Values of maximum atomic spin moment and gap between filled and empty levels in point defects in crystals that contain scandium

For 12 point defects in crystals that contain scandium, the table reports the maximum atomic spin moment and gap between filled and empty levels as calculated with PBE0 in the unnamed plane-wave code. The geometries rest on a prior relaxation with PBEsol, a different method from the one used for the values.

```json
[
  {"crystal": "Sc2GaInO6", "crystal structure": "R3", "defect": "Zn-doped, cell of 40 atoms", "max. spin moment of an atom (μB)": 0.130, "gap between filled and empty levels (eV)": 0.0},
  {"crystal": "ScAl2InO6", "crystal structure": "R3", "defect": "Zn-doped, cell of 40 atoms", "max. spin moment of an atom (μB)": 0.114, "gap between filled and empty levels (eV)": 0.0},
  {"crystal": "Sc2GaIn2N5", "crystal structure": "R3m", "defect": "N interstitial, cell of 31 atoms", "max. spin moment of an atom (μB)": 0.176, "gap between filled and empty levels (eV)": 0.0},
  {"crystal": "Sc2TiSiO7", "crystal structure": "Cm", "defect": "Cu interstitial, cell of 34 atoms", "max. spin moment of an atom (μB)": 0.593, "gap between filled and empty levels (eV)": 1.3},
  {"crystal": "ScZnAlO4", "crystal structure": "R3m", "defect": "Zn vacancy, cell of 27 atoms", "max. spin moment of an atom (μB)": 0.525, "gap between filled and empty levels (eV)": 1.7},
  {"crystal": "YSc2InO6", "crystal structure": "R3", "defect": "In interstitial, cell of 41 atoms", "max. spin moment of an atom (μB)": 0.083, "gap between filled and empty levels (eV)": 2.0},
  {"crystal": "Sc3Zn2InO8", "crystal structure": "Cm", "defect": "Zn vacancy (site 1 of 2), cell of 27 atoms", "max. spin moment of an atom (μB)": 0.606, "gap between filled and empty levels (eV)": 2.1},
  {"crystal": "ScAl2GaN4", "crystal structure": "Pm", "defect": "C-doped, +3% biaxial strain in the (010) plane, cell of 32 atoms", "max. spin moment of an atom (μB)": 0.436, "gap between filled and empty levels (eV)": 2.7},
  {"crystal": "ScNbGe2O8", "crystal structure": "I-4", "defect": "Ge vacancy (site 1 of 2), cell of 23 atoms", "max. spin moment of an atom (μB)": 0.723, "gap between filled and empty levels (eV)": 2.8},
  {"crystal": "ScSbO4", "crystal structure": "I-4", "defect": "6.25% F", "max. spin moment of an atom (μB)": 0.216, "gap between filled and empty levels (eV)": 2.8},
  {"crystal": "Y2Sc4O9", "crystal structure": "R3", "defect": "5.56% N", "max. spin moment of an atom (μB)": 0.665, "gap between filled and empty levels (eV)": 3.5},
  {"crystal": "LuScSi2O7", "crystal structure": "C2", "defect": "Si vacancy, cell of 32 atoms", "max. spin moment of an atom (μB)": 0.909, "gap between filled and empty levels (eV)": 3.5}
]
```

In most pairs of crystals, the one with the larger maximum atomic spin moment also has the larger gap between filled and empty levels. Compared with the In interstitial in YSc2InO6, the N interstitial in Sc2GaIn2N5 has a larger maximum atomic spin moment (0.176 μB against 0.083 μB) and still a gap between filled and empty levels that is smaller (0.0 eV against 2.0 eV).